# Computed band gaps for crystals that contain aluminium

Take 9 crystals that contain aluminium. Their band gaps, as listed below, were obtained from RPBE calculations in GPAW 26.7.0. Before these calculations, the crystal structures had been relaxed. The method for that was PBEsol. The mean atomic mass is the exception among the columns. It follows from the formula alone.

```
crystal             mean atomic mass (u)  band gap (eV)
Al3NiAg (P3m1)                      49.5          0.000
AlGa2In3As3P3 (Cm)                  69.0          0.370
AlGaInN3 (P3m1)                     42.3          0.564
AlInCu2O4 (P-3m1)                   41.6          0.811
Al2CS (R3m)                         24.5          0.885
AlIn3O6 (R3)                        46.7          1.907
Sc2AlGaIn2N6 (Cm)                   41.7          1.923
YAlN2 (C2)                          36.0          2.023
AlBN2 (Cm)                          16.5          2.344
```

AlBN2 has the largest band gap here, 2.344 eV. Al3NiAg has the smallest, 0.000 eV. Put the mean atomic mass next to the band gap. Where the mean atomic mass is higher, the band gap is mostly smaller. Not every pair follows this. For AlIn3O6, the mean atomic mass is 46.7 u, above the 41.6 u of AlInCu2O4. But the band gap of AlIn3O6 is 1.907 eV, which is larger than the 0.811 eV of AlInCu2O4. The same thing happens with Sc2AlGaIn2N6 and Al2CS. Sc2AlGaIn2N6 has a mean atomic mass of 41.7 u, and Al2CS has 24.5 u. That gives Sc2AlGaIn2N6 the higher mean atomic mass. But in band gap it is 1.923 eV against 0.885 eV, so Sc2AlGaIn2N6's band gap is larger. Group the crystals. The 4 that contain nitrogen have a mean band gap of 1.714 eV. The remaining ones have a mean of 0.795 eV. A word of caution. Some of these crystals exist only on paper. Calculations of this kind cannot tell whether they can be made.